The defect formation energy and maximum shift of a host atom of point defects in crystals that contain ruthenium

For 11 point defects in crystals that contain ruthenium, the defect formation energy and maximum shift of a host atom were calculated with SevenNet-0 in SevenNet. The values are collected in the following table.

| crystal | crystal structure | defect | defect formation energy (eV) | max. shift of a host atom (Å) |
|---|---|---|---|---|
| Al2Ru | P4/mmm | Ru interstitial, cell of 25 atoms | -0.7 | 0.04 |
| NbRu3 | Cu3Au type | H interstitial, cell of 33 atoms | -0.3 | 0.02 |
| Al6Co3NiRu2 | Pmmm | Ni-on-Ru antisite, cell of 24 atoms | 0.2 | 0.06 |
| RuRe | R-3m | Ru-on-Re antisite, cell of 32 atoms | 0.2 | 0.01 |
| PtRu | P4/mmm | O interstitial, cell of 33 atoms | 0.8 | 0.26 |
| Ti2TaNbRu4 | P4/mmm | B interstitial, cell of 33 atoms | 0.9 | 0.38 |
| RhRu | R-3m | Rh vacancy, cell of 31 atoms | 1.8 | 0.06 |
| Ru | fcc | Ru vacancy, cell of 26 atoms | 2.0 | 0.07 |
| RuAs2 | Pnnm | As interstitial, cell of 25 atoms | 2.3 | 1.52 |
| TaNbRu6 | P4/mmm | Ta vacancy, cell of 31 atoms | 3.7 | 0.11 |
| Sr2ZrRuO6 | I4/m | O vacancy (4-fold site), cell of 29 atoms | 4.0 | 0.31 |

- For most pairs of crystals, the one with the larger maximum shift of a host atom also has the higher defect formation energy.
- One counterexample is the B interstitial in Ti2TaNbRu4, whose maximum shift of a host atom of 0.38 Å is larger than that of the Ta vacancy in TaNbRu6 (0.11 Å). Its defect formation energy of 0.9 eV is nevertheless lower than the 3.7 eV found for the Ta vacancy in TaNbRu6.
- Likewise, the Ru interstitial in Al2Ru has a larger maximum shift of a host atom than the Ru-on-Re antisite in RuRe (0.04 Å versus 0.01 Å), while its defect formation energy is lower, at -0.7 eV against 0.2 eV.
- Among these crystals, the As interstitial in RuAs2 has the largest maximum shift of a host atom, at 1.52 Å, and the Ru-on-Re antisite in RuRe the smallest, at 0.01 Å.

The defect energies are for neutral defects, with atoms exchanged against the pure elements.